Results for point defects in crystals that contain oxygen: gap between filled and empty levels, maximum shift of a host atom, defect formation energy and outward shift of the neighbours

The table lists the gap between filled and empty levels, maximum shift of a host atom, defect formation energy and outward shift of the neighbours of 10 point defects in crystals that contain oxygen. I calculated all values with WC in SIESTA.

| crystal | crystal structure | defect | gap between filled and empty levels (eV) | max. shift of a host atom (Å) | defect formation energy (eV) | mean outward shift of neighbours (Å) |
|---|---|---|---|---|---|---|
| MgZnO2 | P4/mmm | Mg-on-Zn antisite, −0.75% biaxial strain in the (001) plane, cell of 32 atoms | 1.98 | 0.027 | −2.670 | 0.0 |
| AlGa2InO6 | Cm | O vacancy (next to 1 Ga and 2 In), cell of 29 atoms | 2.39 | 0.310 | 1.914 | −0.2 |
| LiO | P-62m | Li vacancy (site 1 of 2), cell of 35 atoms | 0.00 | 0.172 | 3.448 | 0.1 |
| Hf3GeO8 | P-43m | O vacancy (4-fold site), cell of 23 atoms | 3.16 | 0.348 | 4.152 | −0.3 |
| InGaZnO4 | R3m | O vacancy (next to 3 In and 1 Zn), cell of 27 atoms | 0.98 | 0.267 | 4.375 | −0.1 |
| SrCaC2O6 | Pmc2_1 | O vacancy (site 1 of 4), cell of 39 atoms | 3.09 | 0.638 | 4.783 | −0.4 |
| TiSiO4 | Pnc2 | O vacancy (next to 1 Si and 2 Ti), cell of 23 atoms | 0.85 | 0.113 | 5.901 | −0.1 |
| LaNbO4 | I4_1/a | O vacancy, cell of 23 atoms | 0.98 | 0.184 | 6.266 | −0.1 |
| Zn2SiO4 | I-42d | Zn vacancy, cell of 27 atoms | 0.00 | 0.148 | 6.668 | 0.0 |
| GaCuO2 | P6_3/mmc | Ga vacancy, −1% biaxial strain in the (0001) plane, cell of 31 atoms | 0.00 | 0.167 | 7.344 | 0.1 |

The outward shift of the neighbours and the gap between filled and empty levels tend to move in opposite directions in this set. An exception to this is the Mg-on-Zn antisite in MgZnO2. Its outward shift of the neighbours (0.0 Å) is larger than that of the O vacancy in TiSiO4 (−0.1 Å), yet its gap between filled and empty levels (1.98 eV) is larger than the 0.85 eV of the O vacancy in TiSiO4. Defect energies are for atoms exchanged with the pure elements, and the defects are neutral.